## Crystals of three elements: minimum direct gaps

The values below are calculated, not measured. They give the minimum direct gaps of 13 crystals of three elements, from PW91 runs in FLEUR MaX-R8.1. Before these calculations, all structures had been relaxed with PBE+D3(BJ). The calculations do not give the mean atomic mass. We obtain it from the formula.

| crystal | structure | minimum direct gap (eV) | mean atomic mass (u) |
|---|---|---|---|
| SiSeS | P3m1 | 1.4 | 46.37 |
| Mo2SeS3 | P3m1 | 1.3 | 61.18 |
| TiPtS4 | P2/m | 0.3 | 61.86 |
| ZrHfS4 | P2/m | 0.9 | 66.33 |
| HfSnS4 | P-3m1 | 1.6 | 70.91 |
| ZrAsBr | P3m1 | 1.6 | 82.02 |
| GaInSe2 | P6_3mc | 0.4 | 85.62 |
| BiSCl | Pnma | 1.9 | 92.16 |
| WSeS | R3m | 1.8 | 98.29 |
| WSeS | P-6m2 | 1.0 | 98.29 |
| CdHgBr4 | P-4m2 | 1.7 | 105.44 |
| Sb2Te2Se | R3m | 0.2 | 115.54 |
| Bi2Te2S | R3m | 0.6 | 141.04 |

The minimum direct gap is largest for BiSCl (1.9 eV) and smallest for Sb2Te2Se (0.2 eV). In this table, the mean atomic mass and the minimum direct gap show no clear relation. The mean atomic mass is almost equal for Mo2SeS3 (61.18 u) and TiPtS4 (61.86 u). The minimum direct gap is not: 1.3 eV for Mo2SeS3, 0.3 eV for TiPtS4.